# Nitrogen-doped crystals that contain carbon: calculated substitution energy and distance to the site's neighbours

Using r2SCAN in the unnamed plane-wave code, we calculate the substitution energy and distance to the site's neighbours for each of 7 nitrogen-doped crystals that contain carbon. The table shows the values.

| crystal | crystal structure | defect | substitution energy (eV) | mean distance to neighbours (Å) |
|---|---|---|---|---|
| ThB2C | R-3m | N-doped, cell of 24 atoms | 1.943 | 1.4641 |
| Si2GeC | P6_3mc | N-doped, cell of 32 atoms | 0.223 | 2.0687 |
| MgNi3C | Pm-3m | N-doped, cell of 35 atoms | −0.434 | 1.8922 |
| ZrTa5C6 | P-3m1 | N-doped, cell of 48 atoms | −0.736 | 2.2845 |
| NbSiC2 | P3m1 | N-doped, cell of 32 atoms | −1.298 | 1.9319 |
| Zr5Sn2C3 | R-3m | N-doped, cell of 30 atoms | −1.544 | 2.3259 |
| TaMoC2 | P-6m2 | N-doped, cell of 48 atoms | −1.966 | 2.2288 |

Crystals with a larger distance to the site's neighbours mostly have a lower substitution energy. N-doped Si2GeC and N-doped MgNi3C go against this tendency. The distance to the site's neighbours of N-doped Si2GeC is larger (2.0687 Å against 1.8922 Å), yet its substitution energy is higher (0.223 eV against −0.434 eV). N-doped Zr5Sn2C3 has the largest distance to the site's neighbours in the table, 2.3259 Å, and N-doped ThB2C has the smallest distance to the site's neighbours, 1.4641 Å. The report treats neutral defects and gives their energies for atom exchange with the pure elements.